For 12 crystals of three elements, the volume per atom, density and formation energy were calculated at the PBE level using Quantum ESPRESSO. The results are collected in the following table.

| crystal | structure | volume per atom (Å³) | density (g/cm³) | formation energy (eV/atom) |
|---|---|---|---|---|
| LiCrF4 | I4_1/amd | 11.2 | 3.329 | −2.57 |
| CoNi4Si10 | R-3m | 13.3 | 4.799 | −0.38 |
| Al2BiAs | R3m | 28.1 | 4.994 | −0.14 |
| Ti5CN4 | I4/m | 9.7 | 5.266 | −1.59 |
| LuSc3O6 | R3 | 12.2 | 5.525 | −3.54 |
| Sc2CuAg | Heusler | 18.8 | 5.766 | −0.27 |
| V12GaSi3 | Fm-3 | 13.2 | 6.025 | −0.39 |
| MnCdSe2 | P-3m1 | 22.1 | 6.115 | −0.41 |
| Al2CoNi2 | Imm2 | 12.0 | 6.353 | −0.24 |
| NiBiO3 | P4mm | 11.8 | 8.888 | −0.90 |
| MgZrHg6 | P-6m2 | 22.4 | 12.236 | −0.05 |
| Ta6CN2 | P-31m | 13.6 | 15.267 | −0.84 |

A larger volume per atom mostly goes with a higher formation energy in this table. Compare MnCdSe2 and Al2CoNi2: the volume per atom is 22.1 Å³ for MnCdSe2 and 12.0 Å³ for Al2CoNi2, so MnCdSe2 has the larger volume per atom. Its formation energy, however, is lower: −0.41 eV/atom against −0.24 eV/atom. Another counterexample follows from the values for LuSc3O6 and Ti5CN4. The volume per atom is 12.2 Å³ for LuSc3O6 and 9.7 Å³ for Ti5CN4, and the formation energy is −3.54 eV/atom for LuSc3O6 and −1.59 eV/atom for Ti5CN4, so LuSc3O6 has the larger volume per atom but its formation energy is lower. With volume per atom values of 12.2 Å³ and 12.0 Å³, LuSc3O6 and Al2CoNi2 are almost equal in this respect. Their formation energies, −3.54 eV/atom and −0.24 eV/atom, differ clearly.